Point defects in crystals that contain tellurium, calculated distance to the site's neighbours and change in volume per atom

Calculated distance to the site's neighbours and change in volume per atom of 14 point defects in crystals that contain tellurium (PET-OMat-S, UPET).

```
crystal       crystal structure                                                              defect  mean distance to neighbours (Å)  change in volume (%)
MnCoTeC                  Pmn2_1                                          As-doped, cell of 32 atoms                             2.47                 3.670
Cd6TeSe5                   P3m1                                          Ga-doped, cell of 36 atoms                             2.53                -0.452
Mg3TeS2                    P3m1                                          Al-doped, cell of 24 atoms                             2.55                -0.703
Cd4Te3Se                   Amm2                                                            6.25% Ga                             2.69                -0.725
LiGa2AgTe4                  I-4                                          Mn-doped, cell of 32 atoms                             2.74                -0.149
MnTe                  NiAs type  Fe-doped, −3% biaxial strain in the (0001) plane, cell of 36 atoms                             2.76                -0.561
Mg2ZnCdTe4                 P3m1                                           V-doped, cell of 32 atoms                             2.76                 0.383
Cd3Hg3Te4Se2                 Cm                                          Sb-doped, cell of 24 atoms                             2.77                 1.423
CdHgTeSe                    R3m                                          In-doped, cell of 28 atoms                             2.79                 0.488
ZnAg2SiTe4                  I-4                                                              20% Sb                             2.92                 2.023
Mg2CdHgTe4                 P3m1                                          Bi-doped, cell of 32 atoms                             3.06                 1.891
SnTe                  rock salt                                          Se-doped, cell of 32 atoms                             3.14                 0.245
EuTe                     I4/mmm                       25% Yb, −2% biaxial strain in the (001) plane                             3.15                -2.876
SrTe                  rock salt                                           I-doped, cell of 32 atoms                             3.48                 0.249
```

At 3.670 %, the change in volume per atom of As-doped MnCoTeC is the largest change in volume per atom in the table. At -2.876 %, that of EuTe with 25% Yb is the smallest change in volume per atom. These entries show no clear dependence of the change in volume per atom on the distance to the site's neighbours. Although Se-doped SnTe and EuTe with 25% Yb have almost equal distance to the site's neighbours (3.14 Å, 3.15 Å), the change in volume per atom is 0.245 % for Se-doped SnTe and -2.876 % for EuTe with 25% Yb.